Bismuth-doped crystals: distance to the site's neighbours, substitution energy and change in volume per atom

This table gives calculated values of the distance to the site's neighbours, substitution energy and change in volume per atom for 15 bismuth-doped crystals. The calculations were carried out with PET-OMat-S+D3(BJ) in UPET.

```
crystal,crystal structure,defect,mean distance to neighbours (Å),substitution energy (eV),change in volume (%)
SiC,P6_3mc,"Bi-doped, cell of 32 atoms",2.144,5.5,3.8
ZrHf2Se6,C2/m,"Bi-doped, cell of 54 atoms",3.019,2.8,0.4
ZrHfSnSe6,P3m1,"Bi-doped, cell of 36 atoms",3.009,2.7,0.6
W4SeS7,P3m1,"Bi-doped, cell of 36 atoms",2.853,2.5,1.8
MgTe,R3m,"Bi-doped, cell of 42 atoms",2.765,2.3,0.5
In2SeS,P-6m2,"Bi-doped, cell of 32 atoms",2.883,2.1,1.9
MoS2,P6_3/mmc,"Bi-doped, +3.6% biaxial strain in the (0001) plane, cell of 24 atoms",2.848,1.9,2.2
ZnTe,zinc blende,"Bi-doped, cell of 32 atoms",2.637,1.8,0.8
HfSnS4,P-3m1,"Bi-doped, cell of 24 atoms",2.703,1.4,1.9
Hf2Sn2Se5S3,Pm,"Bi-doped, cell of 24 atoms",3.046,1.2,4.2
Mo2TeS3,P3m1,"Bi-doped, cell of 24 atoms",2.902,0.8,0.3
SiPbC2,R3m,"Bi-doped, −1% biaxial strain in the (0001) plane, cell of 28 atoms",2.224,0.3,0.3
Sb2AsS2,C2/m,"Bi-doped, cell of 30 atoms",2.867,0.3,2.4
Se,P3_121,"Bi-doped, cell of 27 atoms",2.774,0.0,0.0
PtI2,P-1,"Bi-doped, cell of 36 atoms",3.024,-0.2,2.9
```

The largest distance to the site's neighbours in the table belongs to Bi-doped Hf2Sn2Se5S3 (3.046 Å), while Bi-doped SiC has the smallest (2.144 Å). Sorting the crystals by change in volume per atom reveals no consistent pattern in their distance to the site's neighbours. Of the crystals listed, 6 contain selenium. Their mean distance to the site's neighbours is 2.931 Å, while the mean for all others is 2.679 Å.